### Change in volume per atom, substitution energy and density of states near the Fermi level of point defects in crystals that contain palladium

All values in this table were calculated with PBEsol, using the unnamed plane-wave code. It covers the change in volume per atom, substitution energy and density of states near the Fermi level of 6 point defects in crystals that contain palladium.

```
crystal	crystal structure	defect	change in volume (%)	substitution energy (eV)	DOS within 0.4 eV of the Fermi level (states/eV per atom)
Pd3P	Pnma	Te-doped, cell of 32 atoms	2.8	1.82	0.4
Pd2Si	P-62m	Ga-doped, cell of 27 atoms	0.6	0.21	0.3
Co2PdPtSi4	Pm	Ni-doped, cell of 32 atoms	0.2	0.18	0.3
Pd2Pt2SiGe	Cm	Zn-doped, cell of 36 atoms	0.2	1.25	0.4
Ti2Pd	I4/mmm	Pt-doped, cell of 27 atoms	0.0	-0.82	0.8
Pd	fcc	Ti-doped, cell of 27 atoms	-0.1	-3.46	1.4
```

Crystals with a larger change in volume per atom generally had a lower density of states near the Fermi level. Te-doped Pd3P and Ni-doped Co2PdPtSi4 went against this trend. Te-doped Pd3P had the larger change in volume per atom of the two (2.8 % against 0.2 %), yet its density of states near the Fermi level was higher: 0.4 states/eV per atom against 0.3 states/eV per atom. A mean density of states near the Fermi level of 0.3 states/eV per atom was found for the 3 crystals that contain silicon, compared with 0.9 states/eV per atom for the remainder.

Defect energies were computed for neutral defects, with atoms exchanged against the pure elements.